A data brief on sheets that contain selenium: band gap and ionisation energy

The band gap and ionisation energy shown for the following 10 sheets that contain selenium were obtained by calculation, with r2SCAN as the method and VASP as the code. The crystal structures had been relaxed with r2SCAN+D3(BJ) before these calculations.

```
crystal               form  band gap (eV)  ionisation energy (eV)
WMoSe2S2          2 layers          1.280                     5.4
GeAsSe            3 layers          2.025                     5.9
HfTiSe2S2     single layer          0.193                     5.8
Pt2Se3S           2 layers          0.682                     5.4
ZrHf4Se10     single layer          0.946                     5.9
PtSeS         single layer          1.720                     6.2
Bi2Sb4Te3Se6      2 layers          0.813                     5.5
SnSeS         single layer          1.290                     6.5
In4Se3S           2 layers          1.604                     6.0
PtSe2             3 layers          0.384                     5.1
```

As a rule, the ionisation energy is higher where the band gap is larger, though the trend is not strict. Compare GeAsSe with SnSeS: the band gap is 2.025 eV for GeAsSe and 1.290 eV for SnSeS, so GeAsSe has the larger band gap. Its ionisation energy, however, is lower, 5.9 eV against 6.5 eV.

The crystals WMoSe2S2 and SnSeS have nearly the same band gap (1.280 eV and 1.290 eV), but clearly different values of the ionisation energy: 5.4 eV and 6.5 eV. The ionisation energy ranges from 5.1 eV for PtSe2 to 6.5 eV for SnSeS.